Results for crystals that contain oxygen: mean nearest-neighbour distance and maximum zone-centre phonon frequency without LO shift

This page gives calculated mean nearest-neighbour distance and maximum zone-centre phonon frequency without LO shift for 10 crystals that contain oxygen. The calculations were done in the unnamed code at the PBE+D3(BJ) level.

| crystal | structure | mean nearest-neighbour distance (Å) | max. phonon at Γ, no LO shift (cm⁻¹) |
|---|---|---|---|
| HfSiO4 | F-43m | 1.68 | 1055 |
| AlCuO2 | R-3m | 1.88 | 750 |
| SnSb2O6 | R3 | 2.05 | 682 |
| Sr2CaCu2As2O8 | I4/mmm | 2.05 | 725 |
| NbO2 | CdI2 type | 2.07 | 564 |
| CdSnO2 | P4mm | 2.22 | 464 |
| LiBiO2 | P-6m2 | 2.28 | 362 |
| ZrZnBr2O2 | P4mm | 2.39 | 584 |
| SrO | P4/nmm | 2.44 | 373 |
| SrZrBr2O2 | P4mm | 2.49 | 521 |

The highest maximum zone-centre phonon frequency without LO shift in the table belongs to HfSiO4 (1055 cm⁻¹), the lowest maximum zone-centre phonon frequency without LO shift to LiBiO2 (362 cm⁻¹). On the whole, the maximum zone-centre phonon frequency without LO shift and the mean nearest-neighbour distance move in opposite directions: a higher maximum zone-centre phonon frequency without LO shift tends to come with a smaller mean nearest-neighbour distance. SrZrBr2O2 and LiBiO2 go the other way. Although the maximum zone-centre phonon frequency without LO shift of SrZrBr2O2 (521 cm⁻¹) is higher than that of LiBiO2 (362 cm⁻¹), the mean nearest-neighbour distance of SrZrBr2O2 (2.49 Å) is larger than that of LiBiO2 (2.28 Å). ZrZnBr2O2 and CdSnO2 also go against the trend: the maximum zone-centre phonon frequency without LO shift of ZrZnBr2O2 is higher (584 cm⁻¹ against 464 cm⁻¹), yet its mean nearest-neighbour distance is larger (2.39 Å against 2.22 Å).